## Mean nearest-neighbour distance, density and density of states near the Fermi level for a set of crystals that contain nitrogen: calculated values

For 10 crystals that contain nitrogen, the mean nearest-neighbour distance, density and density of states near the Fermi level were calculated with PBEsol using VASP 6.6.1. The results are collected in the following table.

| crystal | mean nearest-neighbour distance (Å) | density (g/cm³) | DOS within 0.2 eV of the Fermi level (states/eV per atom) |
|---|---|---|---|
| In4C3N (Pm-3m) | 2.37 | 7.95 | 0.537 |
| NaTiBrN (R3m) | 2.35 | 4.33 | 0.404 |
| Hf2TaNbN4 (Pmm2) | 2.21 | 13.14 | 0.288 |
| Nb2AsNO (P2/m) | 2.18 | 5.36 | 0.537 |
| WMo3N4 (P-3m1) | 2.15 | 11.14 | 0.361 |
| TiSn2N2O (I4/mmm) | 2.12 | 6.87 | 0.340 |
| ZrTaV2N4 (R-3m) | 2.12 | 9.08 | 0.572 |
| TaNbCrN3 (Imm2) | 2.10 | 10.27 | 0.565 |
| Ga3AsN2 (I-4m2) | 2.07 | 5.94 | 0.095 |
| HfNbN2 (P3m1) | 2.04 | 9.10 | 0.667 |

Of the crystals in the table, HfNbN2 has the highest density of states near the Fermi level at 0.667 states/eV per atom, and Ga3AsN2 the lowest at 0.095 states/eV per atom. No clear relation between the density of states near the Fermi level and the mean nearest-neighbour distance can be seen in this table.